### Crystals that contain titanium: mean nearest-neighbour distance and band gap

Using the unnamed code at the PBEsol+U level, we obtain the mean nearest-neighbour distance and band gap for 16 crystals that contain titanium. The table below summarizes them.

```
crystal             mean nearest-neighbour distance (Å)  band gap (eV)
NaLuTi2O6 (Amm2)                                  1.977           2.68
RbLuTi2O6 (Amm2)                                  2.014           2.59
Zr2HfTiO8 (P-4m2)                                 2.032           2.82
ZrHf2TiO8 (I-4)                                   1.977           3.71
TiSiO4 (Cmmm)                                     1.824           1.43
KLuTi2O6 (Amm2)                                   2.010           2.59
HfTiO4 (P-4m2)                                    1.985           2.71
Hf2TiNbO8 (C2/m)                                  2.006           1.71
TiWO5 (Amm2)                                      1.877           0.00
TiTa2NbO8 (C2/m)                                  2.006           0.00
Ba2TiSnO6 (Fm-3m)                                 2.163           2.95
Ca2TiSnO6 (P4/mmm)                                2.097           2.24
ZrTiPb2O6 (P4mm)                                  2.042           2.37
MgTiGeSnO6 (R3)                                   1.996           1.20
Ba2ZrTiO6 (Fm-3m)                                 2.172           2.61
ZrTiGe2O8 (C222)                                  1.918           3.10
```

For KLuTi2O6 the mean nearest-neighbour distance is 2.010 Å, for TiTa2NbO8 it is 2.006 Å, almost the same. The band gap, in contrast, differs clearly: 2.59 eV and 0.00 eV. We find no clear connection between the mean nearest-neighbour distance and the band gap of these crystals. The 5 crystals that contain zirconium have a mean band gap of 2.92 eV, the others one of 1.83 eV.